### Computed maximum gap near the Fermi level and maximum atomic spin moment for point defects in crystals that contain aluminium

The table below lists the maximum gap near the Fermi level and maximum atomic spin moment of 15 point defects in crystals that contain aluminium, calculated with r2SCAN in VASP. The crystal structures used in these calculations had previously been relaxed with PBE.

<table>
<tr><th>crystal</th><th>crystal structure</th><th>defect</th><th>max. gap near the Fermi level (eV)</th><th>max. spin moment of an atom (μB)</th></tr>
<tr><td>AlF3</td><td>ReO3 type</td><td>Al vacancy, cell of 31 atoms</td><td>7.9</td><td>0.402</td></tr>
<tr><td>LaYAl2O6</td><td>R32</td><td>Y vacancy, cell of 39 atoms</td><td>5.0</td><td>0.313</td></tr>
<tr><td>ScAlO3</td><td>R3c</td><td>Al vacancy, cell of 39 atoms</td><td>4.5</td><td>0.464</td></tr>
<tr><td>Al5GaN6</td><td>R3</td><td>Mg-doped, cell of 48 atoms</td><td>4.1</td><td>0.094</td></tr>
<tr><td>AlN</td><td>–</td><td>N vacancy, sheet, cell of 31 atoms</td><td>3.0</td><td>0.028</td></tr>
<tr><td>ScAlN2</td><td>P-4m2</td><td>Al vacancy, cell of 31 atoms</td><td>2.3</td><td>0.433</td></tr>
<tr><td>GaAl3N4</td><td>Cm</td><td>N vacancy (site 6 of 8), cell of 31 atoms</td><td>2.2</td><td>0.152</td></tr>
<tr><td>Zn2Al3InO8</td><td>Cm</td><td>Al vacancy (site 1 of 3), cell of 27 atoms</td><td>2.1</td><td>0.550</td></tr>
<tr><td>Al4GaInN6</td><td>P3m1</td><td>Hg-doped, cell of 36 atoms</td><td>1.7</td><td>0.205</td></tr>
<tr><td>GaAlP2</td><td>R3m</td><td>Ga vacancy, cell of 27 atoms</td><td>1.3</td><td>0.277</td></tr>
<tr><td>AlGaB4N6</td><td>P3m1</td><td>Pb-doped, cell of 48 atoms</td><td>1.0</td><td>0.338</td></tr>
<tr><td>ScAl2Ga3N6</td><td>P31m</td><td>16.7% Pb</td><td>1.0</td><td>0.160</td></tr>
<tr><td>Al3InAs2P2</td><td>Pm</td><td>Sn-doped, +2.4% biaxial strain in the (001) plane, cell of 32 atoms</td><td>1.0</td><td>0.203</td></tr>
<tr><td>ScAlSb2</td><td>R3m</td><td>Al vacancy, cell of 27 atoms</td><td>0.3</td><td>0.268</td></tr>
<tr><td>AlIn2N3</td><td>Cmc2_1</td><td>Al vacancy, cell of 23 atoms</td><td>0.2</td><td>0.541</td></tr>
</table>

Here the maximum atomic spin moment varies without clear regard to the maximum gap near the Fermi level. The largest maximum gap near the Fermi level in the table belongs to the Al vacancy in AlF3 (7.9 eV), the smallest to the Al vacancy in AlIn2N3 (0.2 eV).